### Calculated band gaps for crystals that contain selenium

For 11 crystals that contain selenium, the band gaps were calculated with PBEsol+SOC in GPAW. The results are listed in the table below. Structural relaxation preceded the calculations and was done with rev-vdW-DF2. Unlike the calculated properties, the mean atomic mass requires nothing beyond the formula.

```
crystal            mean atomic mass (u)  band gap (eV)
Ge4SeS3 (Pm)                       58.2           0.86
Ge2SeS (Pmc2_1)                    64.1           0.82
Ge4Se3S (Pm)                       69.9           0.68
GeSe (Pnma)                        75.8           0.54
MoSe2 (P6_3/mmc)                   84.6           0.79
NbMoTe2SeS (P3m1)                  92.5           0.00
WSnSe4 (Pmn2_1)                   103.1           0.00
TaMoTe2SeS (P3m1)                 107.2           0.00
WMoTe2SeS (P3m1)                  107.7           0.44
HfWSe4 (Pmn2_1)                   113.0           0.00
PtWSe4 (Pmn2_1)                   115.8           0.00
```

Similar mean atomic masses do not imply similar band gaps. TaMoTe2SeS has a mean atomic mass of 107.2 u and WMoTe2SeS one of 107.7 u, yet their band gaps are 0.00 eV and 0.44 eV. In most of the table, where the mean atomic mass is higher, the band gap is smaller.

Compare WMoTe2SeS (mean atomic mass 107.7 u, band gap 0.44 eV) with NbMoTe2SeS (mean atomic mass 92.5 u, band gap 0.00 eV). The mean atomic mass is higher for WMoTe2SeS, but the band gap is larger, contrary to the tendency. Averaged over the 4 crystals that contain germanium, the band gap is 0.72 eV, compared with 0.18 eV for the rest.